Crystals with the antifluorite structure: lattice parameter a and density

Below are the lattice parameter a and density of 14 crystals with the antifluorite structure. The values are results of LDA calculations carried out with VASP. The column of mean atomic mass is derived from the formula of each crystal rather than calculated.

```
crystal  mean atomic mass (u)  a (Å)  density (g/cm³)
Li2S                    15.31   5.56              1.8
Li2O                     9.96   4.49              2.2
K2Se                    52.39   7.46              2.5
Be2C                    10.01   4.27              2.6
Mg2C                    20.21   5.35              2.6
Ca2C                    30.72   6.13              2.7
Li2Se                   30.95   5.85              3.1
Sr2C                    62.42   6.53              4.5
K2Pt                    91.09   7.29              4.7
Al2Pd                   53.46   5.84              5.3
Sr2Pt                  123.44   7.18              6.7
Al2Au                   83.64   5.96              7.9
Ga2Pt                  111.51   5.88             11.0
Ir2P                   138.47   5.52             16.4
```

With 16.4 g/cm³, Ir2P has the highest density in the table, while Li2S has the lowest, 1.8 g/cm³. The mean atomic mass and the density tend to increase together: crystals with a higher mean atomic mass mostly have a higher density.

K2Se has a higher mean atomic mass than Ca2C (52.39 u against 30.72 u), but its density is lower (2.5 g/cm³ against 2.7 g/cm³). K2Se has heavier atoms than Ca2C, yet it has the lower density. The explanation is the volume per atom, which is 34.65 Å³ for K2Se and 19.16 Å³ for Ca2C. Of the crystals in the table, 3 contain lithium. Their mean density is 2.4 g/cm³, while that of the others is 6.1 g/cm³.